Point defects in crystals that contain palladium and their calculated maximum atomic spin moment and change in volume per atom

Calculated maximum atomic spin moment and change in volume per atom for 10 point defects in crystals that contain palladium are given in the table. The calculations used PBE as implemented in the unnamed code.

| crystal | crystal structure | defect | max. spin moment of an atom (μB) | change in volume (%) |
|---|---|---|---|---|
| Ni4Pd3 | R-3m | 16.7% Li | 0.8 | −1.5 |
| Pd4Pt2Si2Ge | Amm2 | Fe-doped, cell of 36 atoms | 1.9 | −1.2 |
| NiAgAuPd | Cm | 16.7% Cu | 0.4 | −1.0 |
| Pd2Pt | P-3m1 | Co-doped, cell of 24 atoms | 2.2 | −0.8 |
| Fe2CoPd | P4/mmm | 12.5% Cu | 2.9 | 0.2 |
| FePd4 | R-3m | 14.3% Cr | 3.0 | 0.3 |
| NiPdSi | P-62m | Fe-doped, cell of 27 atoms | 1.5 | 0.3 |
| MnCoNiPd | Pmmm | 12.5% Zn | 3.4 | 0.8 |
| Li2PdO2 | Immm | F-doped, cell of 45 atoms | 0.2 | 1.0 |
| Ni3Pd | P4/mmm | 25% Ag | 0.7 | 1.0 |

The change in volume per atom and the maximum atomic spin moment vary largely independently of each other in these data. Of the crystals listed, MnCoNiPd with 12.5% Zn has the largest maximum atomic spin moment, at 3.4 μB, while F-doped Li2PdO2 has the smallest, at 0.2 μB.